Distance to the site's neighbours, maximum gap near the Fermi level and change in volume per atom of point defects in crystals that contain phosphorus

Here we give calculated distance to the site's neighbours, maximum gap near the Fermi level and change in volume per atom for 9 point defects in crystals that contain phosphorus. All values come from PBEsol runs in the unnamed plane-wave code.

```
crystal,crystal structure,defect,mean distance to neighbours (Å),max. gap near the Fermi level (eV),change in volume (%)
B3Sb2P,P3m1,"S-doped, +1% biaxial strain in the (0001) plane, cell of 24 atoms",2.041,0.32,-2.356
AlGa3SbAsP2,Aem2,"Be-doped, cell of 32 atoms",2.240,0.33,-2.154
Be3P2,Ia-3,"Cu-doped, cell of 40 atoms",2.288,0.70,0.130
YAlAsP,Pmm2,10% Si,2.332,0.29,-0.982
Ga4AsP3,Amm2,"Zn-doped, cell of 32 atoms",2.370,1.08,-0.315
Al2GaIn2P5,R3m,"Ge-doped, cell of 40 atoms",2.371,0.77,-1.015
Ga5In2P7,Imm2,10% Hg,2.489,0.83,1.274
Cd2Si2As3P,C2,"Ag-doped, cell of 32 atoms",2.529,0.86,-0.670
Li3P,P6_3/mmc,"12.5% Ge, +2% biaxial strain in the (0001) plane",2.701,0.28,1.050
```

Of all entries, Li3P with 12.5% Ge has the largest distance to the site's neighbours, at 2.701 Å, and S-doped B3Sb2P the smallest, at 2.041 Å. As the distance to the site's neighbours rises, the change in volume per atom mostly rises too, though not in every case. Compare Ge-doped Al2GaIn2P5 and Cu-doped Be3P2: Ge-doped Al2GaIn2P5 has the larger distance to the site's neighbours, 2.371 Å against 2.288 Å, yet its change in volume per atom of -1.015 % is smaller than the 0.130 % found for Cu-doped Be3P2.